Data set: band gaps of crystals that contain potassium

What follows is a table of band gaps for 8 crystals that contain potassium, computed with FLEUR at the PW91 level. The geometries come from an earlier relaxation with PBEsol and were kept as they were for the present calculations. Unlike the other columns, the mean atomic mass is not calculated in these runs. It is derived from the formula alone.

\begin{tabular}{lrr}
\hline
crystal & band gap (eV) & mean atomic mass (u) \\
\hline
KNa3Br4 (Pm-3m) & 4.1 & 53 \\
KLiTaNbO6 (F-43m) & 2.0 & 42 \\
K2TaNbO6 (Fm-3m) & 1.9 & 45 \\
KLuSn2O6 (P4/mmm) & 1.5 & 55 \\
KNa2AuO (P4/mmm) & 0.6 & 60 \\
K3AuO (Pm-3m) & 0.5 & 66 \\
KSn2AsBr2 (P-6m2) & 0.0 & 85 \\
KCd13 (Fm-3c) & 0.0 & 107 \\
\hline
\end{tabular}

Across the table, crystals with a higher mean atomic mass tend to have a smaller band gap, although the trend is not strict. One departure from this trend is KNa3Br4: its mean atomic mass of 53 u is higher than that of KLiTaNbO6 (42 u), yet its band gap, 4.1 eV, is larger than the 2.0 eV of KLiTaNbO6. As is usual for PW91, the calculated band gaps tend to fall below the measured ones.